### Minimum direct gaps of crystals of three elements: calculated values

Scope: 12 crystals of three elements. Quantities: minimum direct gaps. Method: TPSS, run in Quantum ESPRESSO. Before these calculations, all structures had been relaxed with r2SCAN. The mean atomic mass is not a calculated result. It follows from the chemical formula.

| crystal | structure | minimum direct gap (eV) | mean atomic mass (u) |
|---|---|---|---|
| NaBBr4 | Cmcm | 4.705 | 58.9 |
| SrHF | P4/nmm | 3.429 | 35.9 |
| ZrTiO4 | C2/m | 3.223 | 33.8 |
| La2Ti2O7 | Fd-3m | 3.158 | 44.1 |
| CaHF | P4/nmm | 3.138 | 20.0 |
| K2AgI3 | P-3m1 | 2.774 | 94.5 |
| Rb2AgI3 | P-3m1 | 2.727 | 109.9 |
| HfTiO4 | P-4m2 | 2.703 | 48.4 |
| KAgBr2 | P-3m1 | 2.612 | 76.7 |
| Mg2FeH6 | Fm-3m | 2.097 | 12.3 |
| NaAgF2 | P3m1 | 1.093 | 42.2 |
| Zn2CdO3 | P3m1 | 0.217 | 48.5 |

For these crystals, the mean atomic mass is not a useful indicator of the minimum direct gap. The minimum direct gap is largest for NaBBr4, at 4.705 eV, and smallest for Zn2CdO3, at 0.217 eV. The mean atomic mass of HfTiO4, 48.4 u, is close to that of Zn2CdO3, 48.5 u. Their minimum direct gaps differ clearly: 2.703 eV against 0.217 eV.